Below are 12 elemental crystals, each with its Young's modulus and Fermi velocity as calculated with AM05 in SIESTA.

| crystal | structure | Young's modulus (GPa) | mean Fermi velocity (×10⁵ m/s) |
|---|---|---|---|
| Sc | bcc | 37.0 | 2.34 |
| Mg | fcc | 44.8 | 11.53 |
| Hf | fcc | 123.0 | 4.88 |
| Sc | fcc | 64.0 | 2.71 |
| Al | fcc | 109.7 | 14.80 |
| Co | fcc | 286.9 | 3.70 |
| Li | bcc | 11.2 | 8.41 |
| W | bcc | 419.4 | 8.29 |
| Ag | fcc | 92.2 | 14.54 |
| Si | I4_1/amd | 136.8 | 12.75 |
| Na | bcc | 11.7 | 11.34 |
| Cr | bcc | 367.0 | 5.46 |

Across these crystals, knowing the Young's modulus tells little about the Fermi velocity. The Young's modulus ranges from 11.2 GPa for Li to 419.4 GPa for W.